The table below gives the effective hole mass and minimum direct gap of 10 crystals of three elements, calculated with revPBE in FLEUR. Each structure had first been relaxed with PBEsol. Mean atomic masses are taken from the formulae and do not come from the calculations.

| crystal | structure | mean atomic mass (u) | hole mass (mₑ) | minimum direct gap (eV) |
|---|---|---|---|---|
| In6AsP5 | P3m1 | 76.6 | 0.13 | 0.5 |
| CaZn2As2 | P-3m1 | 64.1 | 0.16 | 0.6 |
| Al4Sb3As | I-42m | 68.5 | 0.20 | 1.1 |
| CaBe2P2 | P-3m1 | 24.0 | 0.27 | 1.5 |
| Al3As2P | Imm2 | 43.6 | 0.28 | 1.6 |
| CaZn2N2 | P-3m1 | 39.8 | 0.30 | 0.9 |
| MgHgS2 | P-4m2 | 72.3 | 0.39 | 1.3 |
| Si2SnC3 | I-4m2 | 35.2 | 0.44 | 1.7 |
| CsTlF2 | P4/mmm | 93.8 | 0.74 | 3.5 |
| Cs2TeCl6 | Fm-3m | 67.3 | 2.25 | 2.9 |

Crystals with a larger minimum direct gap tend to have a larger effective hole mass as well. CaBe2P2 is an exception: its minimum direct gap is larger than that of CaZn2N2 (1.5 eV against 0.9 eV), yet its effective hole mass is smaller (0.27 mₑ against 0.30 mₑ). The comparison of Al3As2P with MgHgS2 gives a further exception. The minimum direct gap is 1.6 eV for Al3As2P and 1.3 eV for MgHgS2, so Al3As2P has the larger minimum direct gap, yet its effective hole mass of 0.28 mₑ is smaller than the value of 0.39 mₑ for MgHgS2. Of the crystals listed, 4 contain arsenic. Their mean minimum direct gap is 1.0 eV, compared with 2.0 eV for the others. The largest minimum direct gap in the table belongs to CsTlF2, at 3.5 eV, and the smallest to In6AsP5, at 0.5 eV.